### Calculated density and volume per atom of crystals that contain molybdenum

For this exercise I calculated the density and volume per atom of 15 crystals that contain molybdenum with vdW-DF, running SIESTA 5.4.2, and collected the results in the table below. Only the mean atomic mass is not a calculated result here. The formula determines it.

```
crystal,structure,density (g/cm³),volume per atom (Å³),mean atomic mass (u)
Li2TiMoO6,P4/mmm,3.6,11.8,25.37
MoSi2C3,P3m1,4.4,11.7,31.36
CaMoO3,cubic perovskite,4.8,12.8,36.80
WMoO6,P4mm,5.2,14.9,46.97
WMoO5,Amm2,6.2,13.8,51.40
W3MoO12,Pmmm,6.1,14.2,52.47
Nb4Mo2C3N3,P3m1,8.0,11.1,53.46
NbMoCN,R3m,7.9,11.3,53.72
TiCu2Mo,Pmn2_1,7.7,14.6,67.73
Co3Mo,Cu3Au type,9.5,11.9,68.19
MoSBr,F-43m,5.2,22.3,69.30
Nb3W4Mo,Cmm2,13.4,17.3,138.75
IrMo,Pmma,15.5,15.4,144.09
TaW2Mo,Pmmm,15.8,16.9,161.15
TaW2Mo,F-43m,15.9,16.9,161.15
```

The highest density in the table belongs to TaW2Mo (F-43m) (15.9 g/cm³), the lowest to Li2TiMoO6 (3.6 g/cm³). Crystals with a higher density mostly have a higher mean atomic mass as well. Compare Nb4Mo2C3N3 with MoSBr: with density values of 8.0 g/cm³ and 5.2 g/cm³, the density of Nb4Mo2C3N3 is higher. Its mean atomic mass, however, is lower, at 53.46 u against 69.30 u. I find MoSBr less dense than Nb4Mo2C3N3, although its atoms are heavier. The explanation is the volume per atom, 22.3 Å³ for MoSBr and 11.1 Å³ for Nb4Mo2C3N3. With density being mass over volume per atom, nothing else is needed.